**Tabulated change in volume per atom and distance to the site's neighbours of point defects in crystals that contain silicon**

This memo reports the change in volume per atom and distance to the site's neighbours of 9 point defects in crystals that contain silicon. All values were calculated with PBEsol using VASP.

| crystal | crystal structure | defect | change in volume (%) | mean distance to neighbours (Å) |
|---|---|---|---|---|
| NiPtIr2Si4 | Pm | Au-doped, cell of 32 atoms | 0.600 | 2.63 |
| TaSiGe | P3_212 | 11.1% Al | 0.533 | 2.75 |
| HfPtSi | half-Heusler | 12.5% Co | -1.757 | 2.50 |
| Ni5Pt3Si4 | P3m1 | 25% Bi | 13.196 | 2.99 |
| Si5C | Imm2 | 11.1% B | 0.541 | 2.01 |
| Si3N4 | P6_3/m | B-doped, cell of 28 atoms | -2.495 | 1.61 |
| SiGe | R-3m | 25% Al, −1% biaxial strain in the (0001) plane | 3.142 | 2.48 |
| TiSi4C5 | R3m | 20% N | -2.084 | 1.93 |
| Co4Si3Ge | R3 | 6.25% Ni | 0.229 | 2.55 |

- The change in volume per atom ranges from -2.495 % for B-doped Si3N4 to 13.196 % for Ni5Pt3Si4 with 25% Bi.
- In general, crystals with a larger change in volume per atom also have a larger distance to the site's neighbours, although the relation is not strict.
- One exception is SiGe with 25% Al, compared with TaSiGe with 11.1% Al. Although the change in volume per atom of SiGe with 25% Al is larger (3.142 % against 0.533 %), its distance to the site's neighbours (2.48 Å) is smaller than that of TaSiGe with 11.1% Al (2.75 Å).
- For TaSiGe with 11.1% Al and Si5C with 11.1% B, the change in volume per atom differs only slightly (0.533 % against 0.541 %), whereas the distance to the site's neighbours differs markedly (2.75 Å against 2.01 Å).